## Mean nearest-neighbour distance, density, shear modulus and formation energy of crystals of space group P-43m

Here are 9 crystals of space group P-43m together with their mean nearest-neighbour distance, density, shear modulus and formation energy. These values are calculated, not measured: the method is PET-OMAD-S, and the program is UPET.

```
crystal	mean nearest-neighbour distance (Å)	density (g/cm³)	shear modulus (GPa)	formation energy (eV/atom)
SnC7	1.704	5.292	191	1.279
Al3BN4	1.735	3.319	159	-1.239
B4Sb3As	2.169	6.006	74	0.301
Si5Sn3	2.465	4.126	31	0.132
Cu3PSe4	2.334	5.573	28	-0.127
Na7LiSe4	2.870	2.676	14	-1.048
Cd4AgAu3Sb4	2.837	9.647	12	-0.076
Na2Ca3Te4	3.045	3.075	5	-1.177
Na3LiBr4	2.650	2.569	2	-1.581
```

Here the two properties run against each other: where the mean nearest-neighbour distance is larger, the shear modulus is usually lower. Compare Na7LiSe4 and Na3LiBr4. Na7LiSe4 has the larger mean nearest-neighbour distance, 2.870 Å against 2.650 Å. But its shear modulus, 14 GPa, is higher than the 2 GPa of Na3LiBr4. The shear modulus ranges from 2 GPa for Na3LiBr4 up to 191 GPa for SnC7.